The following table gives maximum atomic spin moment and outward shift of the neighbours for 10 point defects in crystals that contain silicon. Each value is a calculated one. The method is PBEsol, and the program is VASP 6.6.1.

```
crystal	crystal structure	defect	max. spin moment of an atom (μB)	mean outward shift of neighbours (Å)
SiGeSnN4	Cc	N vacancy (site 1 of 4), cell of 27 atoms	0.1	-0.1
ZnCdSiO4	I2_12_12_1	Zn-on-Si antisite, cell of 28 atoms	0.3	0.2
ZrHfSi2O8	I-4m2	Si vacancy (site 1 of 2), cell of 35 atoms	0.7	0.0
Si3N4	P31c	N vacancy (site 1 of 4), cell of 27 atoms	0.2	-0.1
SiSn	P3m1	Si vacancy (site 2 of 3), cell of 23 atoms	0.0	-0.3
CoSi2	fluorite	Co-on-Si antisite, cell of 24 atoms	0.5	0.0
YTaSi2O8	I-4	Si vacancy (site 1 of 2), cell of 23 atoms	0.6	0.3
MgZnSi2N4	P2_1	N vacancy (site 4 of 4), cell of 31 atoms	0.1	0.0
Mg2SiSnN4	I-4	Mg-on-Sn antisite, cell of 32 atoms	0.2	0.0
MgSiN2	Pna2_1	N vacancy (site 2 of 2), cell of 31 atoms	0.1	0.0
```

There is a trend between the outward shift of the neighbours and the maximum atomic spin moment. Crystals with a larger outward shift of the neighbours mostly show a larger maximum atomic spin moment. The Zn-on-Si antisite in ZnCdSiO4 and the Si vacancy in ZrHfSi2O8 go against this trend. The Zn-on-Si antisite in ZnCdSiO4 has the larger outward shift of the neighbours of the two, 0.2 Å against 0.0 Å. Yet its maximum atomic spin moment is smaller: 0.3 μB against 0.7 μB.

The smallest maximum atomic spin moment belongs to the Si vacancy in SiSn (0.0 μB). The largest belongs to the Si vacancy in ZrHfSi2O8 (0.7 μB). The mean maximum atomic spin moment is 0.5 μB for the 3 crystals that contain oxygen. It is 0.2 μB for the remaining ones.